# Computed defect formation energy, maximum shift of a host atom and outward shift of the neighbours of gallium vacancies in crystals that contain phosphorus

The table below lists the defect formation energy, maximum shift of a host atom and outward shift of the neighbours of 8 gallium vacancies in crystals that contain phosphorus, calculated with PBEsol in VASP 6.6.1.

```
crystal     crystal structure                                                                   defect  defect formation energy (eV)  max. shift of a host atom (Å)  mean outward shift of neighbours (Å)
Ga2SbP                   P3m1                      Ga vacancy (next to 1 P and 3 Sb), cell of 35 atoms                         1.226                           0.45                                  −0.4
GaInP2                    R3m                                             Ga vacancy, cell of 27 atoms                         3.082                           2.21                                  −0.7
AlGa3P4                  Pmm2                               Ga vacancy (site 2 of 2), cell of 31 atoms                         4.530                           0.15                                  −0.1
Ga5Sb2As2P                R3m                               Ga vacancy (site 2 of 5), cell of 29 atoms                         2.118                           2.02                                  −0.5
GaInSbP                   R3m  Ga vacancy, −0.75% biaxial strain in the (0001) plane, cell of 27 atoms                         2.096                           0.45                                  −0.4
Al2GaP3                  C222                                             Ga vacancy, cell of 23 atoms                         4.463                           0.10                                   0.0
Ga3SbAsP                 Imm2                      Ga vacancy (next to 2 As and 2 P), cell of 29 atoms                         3.074                           0.32                                  −0.2
AlGaAsP                  Pmm2                                             Ga vacancy, cell of 31 atoms                         4.046                           0.27                                  −0.2
```

As a rule, though with exceptions, a crystal whose maximum shift of a host atom is larger has a lower defect formation energy. Compare the Ga vacancy in GaInP2 with the Ga vacancy in Ga2SbP. The former has the larger maximum shift of a host atom, 2.21 Å against 0.45 Å, but its defect formation energy is higher, 3.082 eV against 1.226 eV.

These are neutral defects, and each energy refers to exchanging atoms with the pure elements.